# Calculated mean nearest-neighbour distance, Poisson's ratio and bulk modulus of crystals that contain tellurium

The table below lists the mean nearest-neighbour distance, Poisson's ratio and bulk modulus of 8 crystals that contain tellurium. All values were calculated with PET-OMat-S in UPET.

```
crystal             mean nearest-neighbour distance (Å)  Poisson's ratio  bulk modulus (GPa)
ZnBeTeS (Cm)                                     2.2776             0.25                  60
Ga2HgTe4 (I-4)                                   2.7052             0.25                  26
BaTe (rock salt)                                 3.5454             0.26                  28
Ru3Te5Se (Cm)                                    2.5964             0.29                  91
Zn3TeSeS (P3m1)                                  2.4581             0.29                  53
MgZn2Hg3Te6 (P3m1)                               2.7816             0.32                  36
Cd12TeSe9S2 (Cm)                                 2.6545             0.35                  45
Mg3Cd3TeS5 (P3m1)                                2.5259             0.35                  49
```

Where the mean nearest-neighbour distance is larger, the bulk modulus is mostly lower. The tendency does not hold for Ru3Te5Se and Zn3TeSeS. Of the two, Ru3Te5Se has the larger mean nearest-neighbour distance, at 2.5964 Å compared with 2.4581 Å. Its bulk modulus, however, is higher: 91 GPa compared with 53 GPa. The mean nearest-neighbour distance ranges from 2.2776 Å for ZnBeTeS to 3.5454 Å for BaTe.